Results for sheets that contain bromine: ionisation energy, band gap and electron affinity

Here are the ionisation energy, band gap and electron affinity of 9 sheets that contain bromine. None of these values is taken from experiment: each comes from my own PBE calculation in VASP.

```
crystal    ionisation energy (eV)  band gap (eV)  electron affinity (eV)
Pb3BrCl5                    7.270           3.02                    4.25
InBr3                       7.358           2.86                    4.50
Pb3Br4Cl2                   7.096           2.84                    4.25
Zn2SnBr6                    6.344           2.76                    3.59
Cd2SnBr6                    6.462           2.61                    3.85
BiSbI2Br4                   6.609           2.44                    4.17
Hg2SnBr6                    6.463           1.58                    4.88
Sn2BrN                      5.417           0.69                    4.73
TiBrN                       6.299           0.59                    5.71
```

In most cases, the crystal with the larger band gap also has the higher ionisation energy. Not every pair follows this. For Zn2SnBr6 the band gap is 2.76 eV and for BiSbI2Br4 it is 2.44 eV, so Zn2SnBr6 has the larger band gap, yet the ionisation energy of Zn2SnBr6, 6.344 eV, is lower than that of BiSbI2Br4, 6.609 eV. In this table Pb3BrCl5 has the largest band gap, 3.02 eV, and TiBrN the smallest, 0.59 eV.